Band gap and formation energy computed for crystals that contain calcium

The table lists 18 crystals that contain calcium with their band gap and formation energy. Every value comes from my MS2 calculations in VASP.

```
crystal              band gap (eV)  formation energy (eV/atom)
Ca6As3BrCl2 (P31m)             2.1                     −1.6683
CaMg2N2 (P-3m1)                2.4                     −0.8822
CaZr2PbO6 (I-42m)              3.4                     −3.0347
CaAs2C (R-3m)                  0.7                      0.2712
CaCd2 (I4/mmm)                 0.0                     −0.2398
Ca2La (cubic Laves)            0.0                      0.2968
Ca3Ag3AsP2 (P-6)               0.0                     −0.7681
Ca2Cd2SbAsI2 (Fmm2)            1.4                     −0.6788
Ca2SnPI3 (P4/mmm)              0.0                     −1.1054
Ca3GeN (Pm-3m)                 0.0                     −0.7377
CaSn2PbO6 (P4/mmm)             2.2                     −1.9481
Ca2SnPBr3 (P4/mmm)             0.0                     −1.4107
Ca3Ag3BiP2 (P-6)               0.0                     −0.6531
SrCaZr2O6 (I-42m)              4.1                     −3.4579
CaAl2 (I4/mmm)                 0.0                     −0.1239
CaGeSn2O6 (P4/mmm)             2.5                     −1.7476
CaSe (rock salt)               2.5                     −2.1380
BaCaSn2O6 (P4/mmm)             1.7                     −2.3977
```

I get the highest formation energy for Ca2La (0.2968 eV/atom) and the lowest formation energy for SrCaZr2O6 (−3.4579 eV/atom). I see a general trend: a larger band gap usually comes with a lower formation energy. One case that goes against this is Ca2Cd2SbAsI2 and Ca2SnPBr3: Ca2Cd2SbAsI2 has the larger band gap of the two (1.4 eV against 0.0 eV), yet its formation energy of −0.6788 eV/atom is higher than the −1.4107 eV/atom of Ca2SnPBr3. CaAs2C and Ca3Ag3AsP2 likewise do not fit. Although the band gap of CaAs2C is larger (0.7 eV versus 0.0 eV), CaAs2C has a formation energy of 0.2712 eV/atom, which is higher than the −0.7681 eV/atom I got for Ca3Ag3AsP2. I averaged the formation energy separately: −2.5172 eV/atom for the 5 crystals that contain oxygen, and −0.7568 eV/atom for the rest.